Films that contain zinc: surface energy, band gap and ionisation energy

We consider here 6 films that contain zinc, whose surface energy, band gap and ionisation energy were computed with vdW-DF-cx in SIESTA 5.4.2 and are listed in the table that follows.

```
crystal            crystal structure    film  surface energy (J/m²)  band gap (eV)  ionisation energy (eV)
CaZnF4(010)                     Cmmm  10.6 Å                    0.7          4.665                    7.69
ZnWO4(010)                      P2/c  11.6 Å                    0.7          3.001                    7.24
InGaZnO4(11-20)                  R3m   4.9 Å                    1.4          1.021                    5.74
ZnSnP2(110)                    I-42d   4.0 Å                    0.8          1.120                    5.30
ZnO(001)                   rock salt  10.7 Å                    1.2          0.992                    4.89
Sr2ZnCu2S2O2(100)             I4/mmm   7.9 Å                    1.1          1.050                    3.96
```

The ionisation energy ranges from 3.96 eV for Sr2ZnCu2S2O2(100) to 7.69 eV for CaZnF4(010). A higher ionisation energy tends to accompany a larger band gap in this table. The tendency does not hold for InGaZnO4(11-20) and ZnSnP2(110). Although the ionisation energy of InGaZnO4(11-20) is higher (5.74 eV as against 5.30 eV), its band gap of 1.021 eV is smaller than the 1.120 eV of ZnSnP2(110).